The table below lists the degree of spin polarisation near the Fermi level, maximum atomic spin moment and density of states near the Fermi level of 9 crystals of three elements, calculated with LDA in Quantum ESPRESSO 7.5. The geometries entering these calculations come from a prior relaxation with PBEsol.

| crystal | degree of spin polarisation (%) | max. spin moment of an atom (μB) | DOS within 0.2 eV of the Fermi level (states/eV per atom) |
|---|---|---|---|
| CoIrMo2 (P3m1) | 19.09 | 0.7 | 0.978 |
| ZnCuF4 (Cmmm) | 99.96 | 0.7 | 0.449 |
| VFeO4 (Cmmm) | 62.14 | 1.3 | 0.727 |
| Mn2Co2N (Cmmm) | 33.25 | 2.0 | 0.792 |
| FeNi2Pd (R3m) | 66.84 | 2.7 | 1.222 |
| Mn2Co3Pt3 (Pmm2) | 20.26 | 2.7 | 1.522 |
| Mn3Zn5Ag2 (P4/mmm) | 37.13 | 2.7 | 0.547 |
| MnCoNi6 (P4/mmm) | 57.35 | 3.0 | 1.215 |
| Mn3Cu5Ag2 (P4/mmm) | 57.49 | 3.2 | 0.659 |

Within this set of crystals, the density of states near the Fermi level and the maximum atomic spin moment vary without any clear connection between them. Among the crystals, 5 contain manganese. Their maximum atomic spin moment averages 2.7 μB, and that of the others averages 1.4 μB.